### Comparison of crystals of space group Pmn2_1 by volume per atom and formation energy

Runs with r2SCAN in VASP 6.6.1 give the volume per atom and formation energy of 10 crystals of space group Pmn2_1 shown below. Mean atomic masses come from the chemical formulas, not from the calculations.

```
crystal  mean atomic mass (u)  volume per atom (Å³)  formation energy (eV/atom)
ZrHfO4                  55.62                 12.64                     -3.8151
NbWO4                   56.79                 11.44                     -2.3859
TaIrO4                  72.86                 11.42                     -1.9916
CdSeO4                  42.56                 13.61                     -0.9993
AlInAs2                 72.91                 25.46                     -0.5015
TiWSi2                  71.97                 14.44                     -0.3799
HfNiGe2                 95.61                 16.01                     -0.3555
AlSbAs2                 74.65                 28.87                     -0.2293
Ag3PSe4                 83.81                 24.34                     -0.1597
In6FeOs                116.87                 21.85                      0.0304
```

Sorting by volume per atom roughly sorts by formation energy too: the larger the volume per atom, the higher the formation energy, on the whole. Exceptions exist, among them ZrHfO4 and TaIrO4. The volume per atom of ZrHfO4 is larger (12.64 Å³ versus 11.42 Å³), while its formation energy is lower (-3.8151 eV/atom versus -1.9916 eV/atom).